This table collects calculated formation energy and mean nearest-neighbour distance for 12 crystals of space group R32, obtained with PBEsol as implemented in Quantum ESPRESSO.

```
crystal        formation energy (eV/atom)  mean nearest-neighbour distance (Å)
LaY3O6                              -3.58                               2.2389
BaZr3O6                             -2.99                               2.1112
NaSr6LiIr2O12                       -2.20                               2.1472
MgSnO3                              -2.13                               2.0465
Ta2WN3                              -1.02                               2.2007
KLiNb2S6                            -0.95                               2.4714
RbLiNb2S6                           -0.94                               2.4864
CsLiNb2S6                           -0.94                               2.5060
NaLiNb2S6                           -0.92                               2.4435
Mg5Au                               -0.19                               3.0015
ZnAu5                               -0.08                               2.8471
Au5As                                0.10                               2.8800
```

There is a tendency for the mean nearest-neighbour distance to be larger where the formation energy is higher. Compared with LaY3O6, MgSnO3 has the higher formation energy (-2.13 eV/atom against -3.58 eV/atom), but its mean nearest-neighbour distance, 2.0465 Å, is smaller than the 2.2389 Å of LaY3O6.

For formation energy, the extremes are Au5As with 0.10 eV/atom and LaY3O6 with -3.58 eV/atom. Taking only the 4 crystals that contain oxygen, the mean formation energy comes to -2.73 eV/atom. The remaining crystals give -0.62 eV/atom.